### Current results on band gaps for crystals of space group R-3m

I have now computed band gaps for 13 crystals of space group R-3m with PBEsol, running GPAW, and the results are collected in the following table. I did not relax the structures in this step. They come from an earlier relaxation with r2SCAN. The mean atomic mass in the table is not a calculated result. It follows directly from the formula of each crystal.

| crystal | mean atomic mass (u) | band gap (eV) |
|---|---|---|
| NaYO2 | 36.0 | 4.3 |
| Ca2HgB2O6 | 36.2 | 1.2 |
| CdCN2 | 38.1 | 2.3 |
| Ge5SnN8 | 42.4 | 1.3 |
| Sr2HgB2O6 | 44.9 | 1.4 |
| Ba2HgB2O6 | 53.9 | 1.7 |
| Zn6AsP3 | 56.0 | 0.0 |
| GaInP2 | 61.6 | 0.0 |
| HgPb2B2O6 | 66.6 | 1.6 |
| RhRu | 102.0 | 0.0 |
| Rb4Au7Sn2 | 150.6 | 0.0 |
| Hg6Sb3As | 164.4 | 0.0 |
| Bi | 209.0 | 0.0 |

As far as I can see, the mean atomic mass tends to run against the band gap: where the band gap is larger, the mean atomic mass is usually lower. I note an exception in Ba2HgB2O6 compared with Ca2HgB2O6: its band gap is larger (1.7 eV versus 1.2 eV), while its mean atomic mass is higher (53.9 u versus 36.2 u). Replacing one element by the members below it in its group raises the band gap at every step: Ca2HgB2O6 1.2 eV, Sr2HgB2O6 1.4 eV, Ba2HgB2O6 1.7 eV. Averaged over the 5 crystals that contain oxygen, the band gap is 2.0 eV. For the rest it is 0.4 eV. I expect these band gaps to be on the low side, since PBEsol usually gives band gaps smaller than measured.